This table collects our optB88-vdW results for the volume per atom and formation energy of 10 crystals of space group P4/mmm that contain oxygen. We run all calculations in SIESTA 5.4.2.

| crystal | volume per atom (Å³) | formation energy (eV/atom) |
|---|---|---|
| Rb2Zr2O5 | 16.922 | -3.05 |
| BaSrZr2O6 | 14.786 | -3.72 |
| ZnCdSn2O4 | 14.572 | -1.12 |
| BaSn3Pb2O9 | 14.470 | -1.90 |
| KZr2BiO6 | 14.293 | -2.96 |
| Ba2TiTaO6 | 13.533 | -3.50 |
| Rb2TaNbO6 | 13.359 | -2.99 |
| OsTcO6 | 13.351 | -1.44 |
| Sr2TiTaO6 | 12.777 | -3.51 |
| Mg2ZnCdO4 | 11.018 | -2.16 |

Sorting by formation energy leaves the volume per atom without a clear pattern. The volume per atom ranges from 11.018 Å³ for Mg2ZnCdO4 to 16.922 Å³ for Rb2Zr2O5.

These calculations leave open whether every crystal here can be made. Some of them exist only on paper.